## Calculated density, volume per atom and band gap of crystals that contain antimony

For 17 crystals that contain antimony, we calculated density, volume per atom and band gap with SCAN in GPAW. The results are in the table. Mean atomic masses come from the formulas, not from the calculations. These calculations do not show whether all of these crystals can be made. Some exist only on paper.

```
crystal                mean atomic mass (u)  density (g/cm³)  volume per atom (Å³)  band gap (eV)
NaSrSb (half-Heusler)                 77.46             3.49                  36.8           1.97
Cs2AgSbCl6 (Fm-3m)                    70.81             3.87                  30.4           1.52
AlSb (zinc blende)                    74.37             4.24                  29.1           1.41
KNa2Sb (Heusler)                      51.71             3.02                  28.4           1.35
TiCoSb (half-Heusler)                 76.19             7.71                  16.4           1.23
Na3Sb (Fm-3m)                         47.68             3.07                  25.8           1.02
Al2SbAs (P-4m2)                       62.66             4.02                  25.9           1.02
Rb3Sb (Fm-3m)                         94.54             3.68                  42.7           1.00
K2Be2SbAs (P-6m2)                     48.82             3.25                  24.9           0.78
Ga2SbP (P-4m2)                        73.05             5.00                  24.2           0.41
Al3BSb2As2 (Pmm2)                     60.64             4.34                  23.2           0.19
GaSb (P4/mmm)                         95.74             6.86                  23.2           0.00
In2SbAs (P-4m2)                      106.58             5.67                  31.2           0.00
AlIn2SbAs2 (P3m1)                     88.04             5.18                  28.2           0.00
Ga3InSb4 (P-43m)                     101.38             5.64                  29.9           0.00
In2SbP (P-4m2)                        95.59             5.34                  29.7           0.00
Cu2AgSb (F-43m)                       89.18             9.04                  16.4           0.00
```

Crystals with a higher mean atomic mass mostly have a higher density as well. Compare NaSrSb and Al3BSb2As2. NaSrSb has a higher mean atomic mass (77.46 u, against 60.64 u for Al3BSb2As2), but a lower density (3.49 g/cm³, against 4.34 g/cm³). NaSrSb has heavier atoms but is less dense than Al3BSb2As2. The reason is that its atoms take up more room: 36.8 Å³ per atom against 23.2 Å³. Density is mean atomic mass over volume per atom. The density is highest for Cu2AgSb, with 9.04 g/cm³, and lowest for KNa2Sb, with 3.02 g/cm³. For the 3 crystals that contain sodium, the density averages 3.19 g/cm³. The remaining crystals average 5.27 g/cm³. Rb3Sb and GaSb have nearly the same mean atomic mass (94.54 u and 95.74 u). Their density differs clearly: 3.68 g/cm³ against 6.86 g/cm³.